## Calculated formation energy, band gap and mean nearest-neighbour distance for crystals of space group Cm

We used VASP 6.6.1 with PBE to calculate the formation energy, band gap and mean nearest-neighbour distance of 13 crystals of space group Cm, and the table summarizes what came out.

\begin{tabular}{lrrr}
\hline
crystal & formation energy (eV/atom) & band gap (eV) & mean nearest-neighbour distance (Å) \\
\hline
Si3Ge2C5 & -0.0061 & 1.465 & 1.91 \\
CuSn5O6 & -1.1342 & 0.000 & 2.13 \\
Al3BiO6 & -2.3708 & 1.500 & 1.88 \\
Mg5CdTe3Se2S & -0.9537 & 1.386 & 2.62 \\
Zn3Al2GaIn3O12 & -1.9042 & 1.518 & 1.98 \\
Mg2Zn2CdCuO6 & -1.5654 & 0.000 & 2.00 \\
Al3In2As4N & -0.3232 & 0.000 & 2.31 \\
Zn2Al3InO8 & -2.2567 & 2.104 & 1.93 \\
Y2Al3GaN6 & -1.1534 & 1.980 & 1.97 \\
Bi3Sb & 0.0055 & 0.000 & 3.05 \\
GaIn4Sb2As3 & -0.1825 & 0.000 & 2.66 \\
ZnCd4HgS6 & -0.5652 & 0.788 & 2.50 \\
MgSnPb3Te2Se3 & -0.5545 & 0.484 & 2.92 \\
\hline
\end{tabular}

As a rule, though not in every case, the crystals with a larger mean nearest-neighbour distance are those with a smaller band gap. A counterexample is Mg5CdTe3Se2S, whose mean nearest-neighbour distance (2.62 Å) is larger than that of Mg2Zn2CdCuO6 (2.00 Å) but whose band gap (1.386 eV) is larger than the value for Mg2Zn2CdCuO6 (0.000 eV). The same holds for MgSnPb3Te2Se3 relative to CuSn5O6, where the mean nearest-neighbour distance is larger for MgSnPb3Te2Se3 (2.92 Å versus 2.13 Å) while the band gap is larger for MgSnPb3Te2Se3, at 0.484 eV against 0.000 eV. Mg2Zn2CdCuO6 and Y2Al3GaN6 have nearly the same mean nearest-neighbour distance (2.00 Å and 1.97 Å), yet their band gap differs clearly, 0.000 eV against 1.980 eV.